**Comparison of band gap and mean nearest-neighbour distance across films with (100) faces that contain oxygen**

Listed below are the band gap and mean nearest-neighbour distance of 8 films with (100) faces that contain oxygen. None of the values is taken from experiment: each was calculated with PBEsol, with VASP 6.6.1 used for the runs.

```
crystal	crystal structure	film	band gap (eV)	mean nearest-neighbour distance (Å)
SiGeO4(100)	P-42_1m	8.6 Å	2.97	1.770
LaNbSi2O8(100)	I-4m2	3.4 Å	1.36	1.727
AlIn2Cu3O6(100)	C2/m	5.1 Å	1.06	1.897
HfSeO(100)	–	7 Å, Se at the surface	0.00	2.168
InCu3O2(100)	P2	13.6 Å	0.00	1.902
HfWO4(100)	P4/nmm	7.1 Å	0.00	2.006
WO2(100)	–	10 Å, O at the surface	0.00	1.937
CuBiTeO(100)	P4/nmm	6.0 Å	0.00	2.358
```

Of the crystals listed, CuBiTeO(100) has the largest mean nearest-neighbour distance (2.358 Å), while LaNbSi2O8(100) has the smallest mean nearest-neighbour distance (1.727 Å). Crystals with a larger mean nearest-neighbour distance are generally found to have a smaller band gap, although the trend is not followed in every case. If SiGeO4(100) is compared with LaNbSi2O8(100), the tendency is seen to be reversed. The mean nearest-neighbour distance of SiGeO4(100) (1.770 Å) is larger than that of LaNbSi2O8(100) (1.727 Å), whereas its band gap (2.97 eV) is larger than that of LaNbSi2O8(100) (1.36 eV).